Table of surface energy, work function, density of states near the Fermi level and mean nearest-neighbour distance for films with (100) faces

Each row of the table is one of 14 films with (100) faces. The columns hold surface energy, work function, density of states near the Fermi level and mean nearest-neighbour distance. These were obtained from calculations with LDA in GPAW 26.7.0.

```
crystal        crystal structure    film  surface energy (J/m²)  work function (eV)  DOS within 0.2 eV of the Fermi level (states/eV per atom)  mean nearest-neighbour distance (Å)
NaAlSi(100)               P4/nmm  10.2 Å                   0.75                 3.8                                                        0.2                                 2.67
MoSiGe(100)               Pmn2_1  10.1 Å                   2.35                 4.8                                                        0.3                                 2.49
NiAs2(100)                  Pnnm  11.7 Å                   1.62                 5.0                                                        0.3                                 2.27
NaZn2Ga2(100)             I4/mmm   4.0 Å                   0.74                 3.9                                                        0.4                                 2.56
Si2GeC(100)               Pmn2_1   5.0 Å                   1.52                 5.0                                                        0.4                                 1.99
NiGe(100)                   Pnma   5.2 Å                   1.98                 4.7                                                        0.5                                 2.30
TiNbO4(100)              P-42_1m   4.7 Å                   1.27                 4.4                                                        0.6                                 1.85
MnGaSn(100)               P4/nmm   8.1 Å                   1.33                 4.7                                                        0.6                                 2.51
TiTaSi2(100)                Cmmm  10.5 Å                   2.27                 4.3                                                        0.6                                 2.54
Nb2AsP(100)                 Imm2   8.4 Å                   2.86                 4.8                                                        0.7                                 2.46
WMo(100)                    Cmmm  10.9 Å                   4.09                 4.3                                                        0.9                                 2.64
NbMoAs2(100)                Imm2   6.7 Å                   2.29                 4.6                                                        0.9                                 2.50
WMoSi4(100)                 C2/m   3.9 Å                   2.68                 4.6                                                        1.2                                 2.48
Hf2Ta3(100)                 C2/m  13.8 Å                   2.13                 3.6                                                        1.2                                 2.75
```

Averaged over the 3 crystals that contain germanium, the work function is 4.8 eV. Averaged over the others, it is 4.4 eV. As a rule, the work function is smaller in crystals whose mean nearest-neighbour distance is larger. MoSiGe(100) and TiNbO4(100) are an example of an exception. Although the mean nearest-neighbour distance of MoSiGe(100) is larger, at 2.49 Å against 1.85 Å, its work function is larger, at 4.8 eV against 4.4 eV.